### Density and volume per atom of crystals of space group C2/m that contain sulfur

The table below lists the density and volume per atom of 11 crystals of space group C2/m that contain sulfur, as calculated with PET-OMat-S in UPET 0.3.1. Calculations such as these say nothing about whether each crystal can be made, and some of the crystals exist only on paper.

| crystal | density (g/cm³) | volume per atom (Å³) |
|---|---|---|
| Ca5SeS4 | 2.8 | 23.996 |
| MgMnS2 | 3.3 | 17.819 |
| LiZr2S4 | 3.7 | 20.608 |
| ZrTiSn2S8 | 3.8 | 23.353 |
| GaInS3 | 4.1 | 22.628 |
| Ti2NiS4 | 4.2 | 16.031 |
| MnCdS2 | 5.0 | 19.289 |
| Na2LiBi3S6 | 5.1 | 23.590 |
| Pt2MoSnS8 | 5.4 | 22.088 |
| CoMo2S4 | 5.9 | 15.271 |
| Pb4TeSeS2 | 7.7 | 29.754 |

Of the crystals listed, Pb4TeSeS2 has the highest density, 7.7 g/cm³, and Ca5SeS4 the lowest, 2.8 g/cm³. No clear connection between the volume per atom and the density can be seen among these crystals. Dividing the mean atomic mass, in u, by the volume per atom, in Å³, and multiplying by 1.6605 gives the density in g/cm³. With volume per atom values of 23.996 Å³ and 23.590 Å³, Ca5SeS4 and Na2LiBi3S6 are close in this respect. Their densities, 2.8 g/cm³ and 5.1 g/cm³, are not.